Calculated maximum shift of a host atom, outward shift of the neighbours and defect formation energy of point defects in crystals that contain silicon

The following table gathers 6 point defects in crystals that contain silicon. For each of them, the maximum shift of a host atom, outward shift of the neighbours and defect formation energy were obtained by calculation with PET-OMat-S in UPET.

```
crystal,crystal structure,defect,max. shift of a host atom (Å),mean outward shift of neighbours (Å),defect formation energy (eV)
Si5Ge3,C2/c,"Ge-on-Si antisite (site 3 of 3), cell of 32 atoms",0.045,0.041,-0.01
Hf2SiSnO8,I-4m2,"Sn-on-Hf antisite (4-fold site), cell of 48 atoms",0.106,-0.028,6.16
YAlSi,Cmcm,"Al-on-Y antisite, cell of 36 atoms",0.142,-0.029,2.95
MgCuSi,P-62m,"Mg vacancy, cell of 26 atoms",0.286,-0.046,1.38
SiGe5,Imm2,"Ge vacancy (next to 2 Ge and 2 Si), cell of 29 atoms",0.381,-0.309,2.95
Si7Ge,R3m,"Si vacancy (site 6 of 7), cell of 31 atoms",0.389,-0.098,3.44
```

The maximum shift of a host atom spans a range from 0.045 Å for the Ge-on-Si antisite in Si5Ge3 up to 0.389 Å for the Si vacancy in Si7Ge. As a broad tendency, the crystals with the larger outward shift of the neighbours are those with the smaller maximum shift of a host atom, but the tendency admits exceptions. Compare the Si vacancy in Si7Ge with the Ge vacancy in SiGe5. The outward shift of the neighbours is -0.098 Å for the Si vacancy in Si7Ge and -0.309 Å for the Ge vacancy in SiGe5, so that of the Si vacancy in Si7Ge is larger. Even so, the maximum shift of a host atom of the Si vacancy in Si7Ge, 0.389 Å, is larger than that of the Ge vacancy in SiGe5, 0.381 Å.

Here the defects carry no charge, and atoms added or removed are exchanged with the pure elements.